Listed in this table are 17 crystals that contain manganese, together with their maximum atomic spin moment and degree of spin polarisation near the Fermi level. All values were calculated with revPBE using SIESTA 5.4.2. Before these calculations, the structures were relaxed with a different method, PBEsol.

<table>
<tr><th>crystal</th><th>structure</th><th>max. spin moment of an atom (μB)</th><th>degree of spin polarisation (%)</th></tr>
<tr><td>Mn2CoCuSb2</td><td>P-4m2</td><td>3.7</td><td>96.9</td></tr>
<tr><td>CsMn2P2</td><td>I4/mmm</td><td>1.8</td><td>66.1</td></tr>
<tr><td>Ba2MnFeO6</td><td>P4/mmm</td><td>3.0</td><td>64.7</td></tr>
<tr><td>Mn2ZnAl</td><td>P4/mmm</td><td>2.6</td><td>49.2</td></tr>
<tr><td>Mn2Fe5Co</td><td>Amm2</td><td>2.2</td><td>44.4</td></tr>
<tr><td>MnFe3</td><td>P4/mmm</td><td>2.3</td><td>42.5</td></tr>
<tr><td>MnFe3Co2</td><td>P-3m1</td><td>2.6</td><td>41.0</td></tr>
<tr><td>MnPt</td><td>CsCl type</td><td>4.0</td><td>38.8</td></tr>
<tr><td>Hf2VMn4W</td><td>R-3m</td><td>0.3</td><td>35.3</td></tr>
<tr><td>MnNiRhSn</td><td>F-43m</td><td>3.6</td><td>33.8</td></tr>
<tr><td>Mn2Fe5Pt</td><td>Amm2</td><td>2.5</td><td>29.9</td></tr>
<tr><td>Ti2VMn4W</td><td>R-3m</td><td>0.3</td><td>29.9</td></tr>
<tr><td>MnCoPt2B2</td><td>Cm</td><td>3.1</td><td>28.5</td></tr>
<tr><td>TiMnN2</td><td>P6_3/mmc</td><td>2.3</td><td>14.4</td></tr>
<tr><td>MnFeNiPt</td><td>Pmmm</td><td>3.0</td><td>7.3</td></tr>
<tr><td>MnWMoB2</td><td>Cmmm</td><td>1.9</td><td>3.8</td></tr>
<tr><td>MnCdTe2</td><td>P-3m1</td><td>4.4</td><td>0.2</td></tr>
</table>

Averaged over the 3 crystals that contain tungsten, the maximum atomic spin moment amounts to 0.8 μB. For the others, the average is 2.9 μB. For the crystals listed, knowledge of the maximum atomic spin moment gives little indication of the degree of spin polarisation near the Fermi level.

These calculations leave open whether every crystal listed can be synthesised. Several of them exist only on paper.